Calculated lattice parameter a, transverse speed of sound, elastic constant C12 and elastic constant C44 for 15 crystals with the cubic Laves structure. Method: PET-OMat-S. Code: UPET.

| crystal | a (Å) | transverse speed of sound (km/s) | C12 (GPa) | C44 (GPa) |
|---|---|---|---|---|
| ScIr2 | 7.41 | 2.6 | 162 | 118 |
| NbRu2 | 7.22 | 2.8 | 208 | 103 |
| MnCo2 | 6.66 | 2.6 | 137 | 74 |
| SrLi2 | 9.18 | 1.2 | 12 | 5 |
| SrPd2 | 7.94 | 2.0 | 63 | 37 |
| CsBi2 | 9.83 | 1.3 | 20 | 13 |
| HfFe2 | 6.95 | 2.4 | 77 | 75 |
| HfCo2 | 6.86 | 2.4 | 128 | 80 |
| TaCo2 | 6.72 | 3.0 | 149 | 130 |
| YPt2 | 7.69 | 2.2 | 121 | 80 |
| TaNb2 | 7.68 | 1.8 | 160 | 42 |
| RbBi2 | 9.70 | 1.3 | 23 | 14 |
| SrCo2 | 7.46 | 1.6 | 58 | 18 |
| KBi2 | 9.60 | 1.3 | 24 | 14 |
| ThFe2 | 7.37 | 1.1 | 63 | 16 |

TaCo2 has the highest transverse speed of sound in the table, 3.0 km/s. ThFe2 has the lowest, 1.1 km/s. Where the transverse speed of sound is higher, the elastic constant C44 is mostly higher as well. Compare CsBi2 and ThFe2. CsBi2 has the higher transverse speed of sound, 1.3 km/s against 1.1 km/s. But its elastic constant C44 is lower, 13 GPa against 16 GPa.